Using VASP with PBE, we obtained the maximum gap near the Fermi level and defect formation energy of 11 point defects in crystals that contain nitrogen, listed below.

```
crystal     crystal structure                                                                       defect  max. gap near the Fermi level (eV)  defect formation energy (eV)
InAlN2                     Cm                                            In interstitial, cell of 37 atoms                               0.560                         7.662
Ge3N4                    P31c                                             N interstitial, cell of 29 atoms                               0.767                         4.152
YSc2InN4                 Pmm2                                    N vacancy (site 2 of 4), cell of 31 atoms                               0.810                         2.016
Al2GaIn3N6                 Cm                            Ga-on-In antisite (site 1 of 3), cell of 36 atoms                               0.845                        -1.143
B4P3N                    Pmm2                                    P vacancy (site 2 of 2), cell of 31 atoms                               1.037                         4.793
ScGaN2                   R-3m                                             O interstitial, cell of 29 atoms                               1.733                         0.766
GaN                  wurtzite        N vacancy, +3.6% biaxial strain in the (0001) plane, cell of 35 atoms                               1.832                         3.399
BN                   wurtzite                                            N-on-B antisite, cell of 36 atoms                               1.990                         7.208
Si3Ge3N8                   Pm                                   Si vacancy (site 2 of 3), cell of 27 atoms                               2.083                        11.187
Al2GaN3                  P3m1  Al-on-Ga antisite, +2% biaxial strain in the (0001) plane, cell of 24 atoms                               2.825                        -1.820
Si2GeN4                P2_1/m                            Ge-on-Si antisite (site 2 of 2), cell of 28 atoms                               3.433                         2.570
```

We find no clear connection between the defect formation energy and the maximum gap near the Fermi level in this set. The maximum gap near the Fermi level ranges from 0.560 eV for the In interstitial in InAlN2 to 3.433 eV for the Ge-on-Si antisite in Si2GeN4. The defects are neutral, and their energies refer to atoms exchanged with the pure elements.